What follows is a table of 15 crystals of space group C222_1, each given with its formation energy and band gap. None of these figures was measured: they come from calculations with PBE, carried out in Quantum ESPRESSO 7.5.

| crystal | formation energy (eV/atom) | band gap (eV) |
|---|---|---|
| CO2 | -0.755 | 6.9 |
| SiO2 | -2.770 | 5.6 |
| GaPO4 | -2.103 | 4.4 |
| SiGeO4 | -2.151 | 4.2 |
| AlGaBN3 | -0.823 | 3.0 |
| Li2CdSiO4 | -2.151 | 2.9 |
| SnO2 | -1.266 | 2.1 |
| AlGaBP3 | -0.370 | 1.2 |
| AlGaBAs3 | -0.180 | 1.1 |
| GaIn2P3 | -0.287 | 0.7 |
| AlGa2As3 | -0.393 | 0.7 |
| AlGaBSb3 | 0.094 | 0.5 |
| In3SbP2 | -0.170 | 0.0 |
| Si2Ge3Pb | 0.157 | 0.0 |
| GaIn2As3 | -0.266 | 0.0 |

The formation energy ranges from -2.770 eV/atom for SiO2 to 0.157 eV/atom for Si2Ge3Pb. The table points to an inverse tendency: the band gap mostly declines as the formation energy grows. The tendency does not hold everywhere. For CO2, the formation energy is -0.755 eV/atom, above the -2.151 eV/atom of Li2CdSiO4, but the band gap of CO2, 6.9 eV, is larger than that of Li2CdSiO4, 2.9 eV. Those 6 crystals that contain oxygen average -1.866 eV/atom in formation energy, while the remaining ones average -0.249 eV/atom.